Each row of the table is one of 11 chlorine-doped crystals that contain selenium. The columns hold distance to the site's neighbours and maximum gap near the Fermi level, and these were computed in GPAW with PBEsol.

```
crystal      crystal structure                                                                defect  mean distance to neighbours (Å)  max. gap near the Fermi level (eV)
BiSbTeSe2                    –                                     Cl-doped, sheet, cell of 20 atoms                           2.9040                                 0.8
GaSb3Te2Se4                  –                                     Cl-doped, sheet, cell of 20 atoms                           2.8983                                 0.2
MnSe                      R-3m                                            Cl-doped, cell of 28 atoms                           2.8111                                 0.5
CdSe               zinc blende                                            Cl-doped, cell of 32 atoms                           2.7803                                 0.5
Sn2SeS3                   Imm2                                            Cl-doped, cell of 24 atoms                           2.7702                                 0.5
ZnCdSeS                   P3m1                                            Cl-doped, cell of 36 atoms                           2.6578                                 0.7
ZnSe2                     Pa-3                                            Cl-doped, cell of 24 atoms                           2.6495                                 0.7
Pt3Se4S2                     –                                     Cl-doped, sheet, cell of 27 atoms                           2.6172                                 0.9
ZnSe                      Imm2  Cl-doped, −0.75% biaxial strain in the (110) plane, cell of 32 atoms                           2.5555                                 1.1
GaSe                         –                                     Cl-doped, sheet, cell of 36 atoms                           2.5368                                 1.8
Zn6SeS5                   P3m1                                            Cl-doped, cell of 48 atoms                           2.5054                                 1.5
```

The largest distance to the site's neighbours in this set belongs to Cl-doped BiSbTeSe2, and the smallest distance to the site's neighbours belongs to Cl-doped Zn6SeS5. Their values are 2.9040 Å and 2.5054 Å. For most crystals here, the distance to the site's neighbours and the maximum gap near the Fermi level change in opposite directions. A larger distance to the site's neighbours usually comes with a smaller maximum gap near the Fermi level. Not every pair fits. Compare Cl-doped BiSbTeSe2 (distance to the site's neighbours 2.9040 Å, maximum gap near the Fermi level 0.8 eV) with Cl-doped Sn2SeS3 (distance to the site's neighbours 2.7702 Å, maximum gap near the Fermi level 0.5 eV). The distance to the site's neighbours is larger for Cl-doped BiSbTeSe2, and yet the maximum gap near the Fermi level is larger. The 4 crystals that contain zinc have a mean distance to the site's neighbours of 2.5920 Å. For the rest, the mean is 2.7597 Å.